Here we compare 9 films that contain gallium by their ionisation energy and band gap. The values are not measured but calculated, with HSE06 in the unnamed plane-wave code. Before these calculations, the structures were relaxed with PBEsol.

| crystal | crystal structure | film | ionisation energy (eV) | band gap (eV) |
|---|---|---|---|---|
| ScGaO3(11-20) | R3c | 10.3 Å | 7.98 | 4.85 |
| LuGaO3(001) | C2/m | 11.9 Å | 7.42 | 3.23 |
| MgGaInO4(11-20) | R3m | 8.4 Å | 6.94 | 3.35 |
| GaP(110) | zinc blende | 15.4 Å | 5.78 | 1.75 |
| Ga5AsP4(11-20) | R3m | 7.8 Å | 5.71 | 1.80 |
| GaIn2As3(11-20) | P3m1 | 8.4 Å | 5.34 | 1.64 |
| GaIn3AsN3(11-20) | P3m1 | 5.4 Å | 5.06 | 0.64 |
| AlGaInSb3(100) | Imm2 | 8.9 Å | 4.97 | 1.22 |
| Ga2HgSe2(010) | C2/m | 7.5 Å | 4.68 | 1.01 |

There is a tendency for ionisation energy and band gap to go together: a higher ionisation energy generally comes with a larger band gap. Not every pair fits, however. For LuGaO3(001) and MgGaInO4(11-20) the ionisation energy is 7.42 eV and 6.94 eV, and the band gap is 3.23 eV and 3.35 eV, so the higher ionisation energy here goes with the smaller band gap.